### Calculated elastic constant C13, Debye temperature, elastic constant C44 and elastic constant C12 of crystals of space group P4/mmm

The table lists the elastic constant C13, Debye temperature, elastic constant C44 and elastic constant C12 of 8 crystals of space group P4/mmm, calculated with PET-OMat-S in UPET 0.3.1.

| crystal | C13 (GPa) | elastic Debye temperature (K) | C44 (GPa) | C12 (GPa) |
|---|---|---|---|---|
| Al5Fe3 | 99.20 | 647 | 136.5 | 102.23 |
| PdIrSi2 | 157.66 | 158 | 6.4 | 164.25 |
| Ti3Rh2Mo | 114.32 | 344 | 50.8 | 181.04 |
| La2AlFeO6 | 60.65 | 588 | 115.0 | 65.22 |
| CaSn2Pb | 32.76 | 179 | 19.8 | 29.23 |
| Al4CuIr | 94.95 | 367 | 44.8 | 33.68 |
| AlCo5Si4 | 180.98 | 416 | 91.5 | 165.78 |
| Ta2Al5Rh | 96.89 | 377 | 68.1 | 138.92 |

The elastic constant C44 and the Debye temperature tend to go up and down together across the table. The tendency does not hold for Al4CuIr and Ti3Rh2Mo. Although Al4CuIr has a higher Debye temperature (367 K, against 344 K for Ti3Rh2Mo), its elastic constant C44 of 44.8 GPa is lower than the 50.8 GPa of Ti3Rh2Mo. Averaged over the 5 crystals that contain aluminium, the Debye temperature is 479 K, compared with 227 K for the others. The Debye temperature ranges from 158 K for PdIrSi2 to 647 K for Al5Fe3.